**Notes on crystals of space group Pmm2 that contain antimony: density, formation energy and volume per atom**

This table gives the density, formation energy and volume per atom of 19 crystals of space group Pmm2 that contain antimony. The values are results of calculations with r2SCAN in VASP 6.6.1. The mean atomic mass is not a result of the calculations. It follows directly from the formula.

| crystal | density (g/cm³) | mean atomic mass (u) | formation energy (eV/atom) | volume per atom (Å³) |
|---|---|---|---|---|
| K2NbSbO6 | 5.1 | 39 | −2.30 | 12.653 |
| AlGa3SbN3 | 5.2 | 50 | −0.53 | 15.818 |
| TaNb3Sb2As2 | 9.1 | 107 | −0.42 | 19.442 |
| AlIn5Sb2As4 | 5.3 | 95 | −0.35 | 29.601 |
| AlInSbP | 4.5 | 74 | −0.33 | 27.248 |
| Ga2InSbAsP | 5.2 | 80 | −0.32 | 25.521 |
| In2SbAs | 5.6 | 107 | −0.30 | 31.776 |
| GaInSbAs | 5.5 | 95 | −0.28 | 28.695 |
| Ga4Sb3P | 5.3 | 84 | −0.26 | 26.465 |
| GaInSbP | 5.1 | 84 | −0.25 | 27.190 |
| Ga2In2Sb3As | 5.5 | 101 | −0.25 | 30.328 |
| Cu3SbS4 | 4.6 | 55 | −0.24 | 19.672 |
| Ga3InSb4 | 5.5 | 101 | −0.22 | 30.371 |
| VCd2SbAs4 | 5.4 | 87 | −0.04 | 27.002 |
| GaCu6Sb | 8.9 | 72 | 0.00 | 13.310 |
| Ag12Sn3Sb | 9.7 | 111 | 0.02 | 18.972 |
| InBSbAs | 5.8 | 81 | 0.24 | 23.069 |
| Ni6Ag2BiSb | 9.7 | 90 | 0.27 | 15.435 |
| Al3BSb4 | 4.5 | 72 | 0.33 | 26.794 |

Take AlGa3SbN3, with a density of 5.2 g/cm³, and Ga4Sb3P, with 5.3 g/cm³. The two are close. The mean atomic mass, at 50 u and 84 u, is not. Crystals with a higher density tend to have a higher mean atomic mass as well. The rule is not strict. GaCu6Sb is an exception. Its density is higher than that of AlIn5Sb2As4 (8.9 g/cm³ against 5.3 g/cm³). Yet its mean atomic mass, 72 u, is lower than that of AlIn5Sb2As4, 95 u. Density depends on two quantities: mean atomic mass and volume per atom. AlIn5Sb2As4 has the heavier atoms. However, they take up more room (29.601 Å³ against 13.310 Å³). This is why AlIn5Sb2As4 is less dense than GaCu6Sb. A caution is in order. Calculations like these do not establish that each crystal can be made, and some exist only on paper.